### Films with (100) faces: calculated density of states near the Fermi level, surface energy and work function

For 6 films with (100) faces, the density of states near the Fermi level, surface energy and work function were calculated with PBEsol using CP2K and are given below.

```
crystal         crystal structure    film  DOS within 0.2 eV of the Fermi level (states/eV per atom)  surface energy (J/m²)  work function (eV)
Cu3Sn(100)                   Pmmn   4.3 Å                                                      0.488                  0.966                 4.7
VNi3(100)                  I4/mmm   5.2 Å                                                      1.428                  3.143                 4.8
VCo2MoSi2(100)             Pmn2_1   7.1 Å                                                      1.033                  3.381                 4.8
HfTiSi2(100)               Pmn2_1   5.5 Å                                                      0.514                  2.151                 4.1
Al2CuPt(100)                 P2_1  14.2 Å                                                      0.295                  1.864                 4.8
VCoB2(100)                  I-4m2   4.4 Å                                                      0.881                  4.071                 4.6
```

As a tendency, the surface energy is higher for the crystals with a higher density of states near the Fermi level. VNi3(100) does not follow this tendency: its density of states near the Fermi level is higher than that of VCoB2(100) (1.428 states/eV per atom compared with 0.881 states/eV per atom), yet its surface energy is lower (3.143 J/m² compared with 4.071 J/m²). Of the crystals listed, VNi3(100) has the highest density of states near the Fermi level (1.428 states/eV per atom) and Al2CuPt(100) the lowest (0.295 states/eV per atom).